In the following table I have gathered the maximum atomic spin moment and volume per atom of 8 crystals that contain manganese, which were obtained from SCAN calculations carried out in VASP 6.6.1. The mean atomic mass in the table is not a result of the calculations, since it follows directly from the chemical formula.

```
crystal,structure,max. spin moment of an atom (μB),volume per atom (Å³),mean atomic mass (u)
MnIr,P4/mmm,2.98,12.914,123.58
MnIr3,P6_3/mmc,3.02,13.263,157.90
MnFeCoNi9,P4mm,3.64,10.735,58.16
MnRh,CsCl type,3.70,13.630,78.92
Mn2NiPtSb2,P-62m,4.05,17.333,101.19
KMnSb,P4/nmm,4.19,29.124,71.93
RbMnSb,P4/nmm,4.22,31.462,87.39
CsMnSb,P4/nmm,4.23,33.881,103.20
```

The volume per atom and the maximum atomic spin moment appear to be linked, since a larger volume per atom generally comes with a larger maximum atomic spin moment in this set. When MnIr and MnFeCoNi9 are compared, the tendency is reversed: MnIr has the larger volume per atom, 12.914 Å³ against 10.735 Å³, yet its maximum atomic spin moment is smaller, 2.98 μB against 3.64 μB.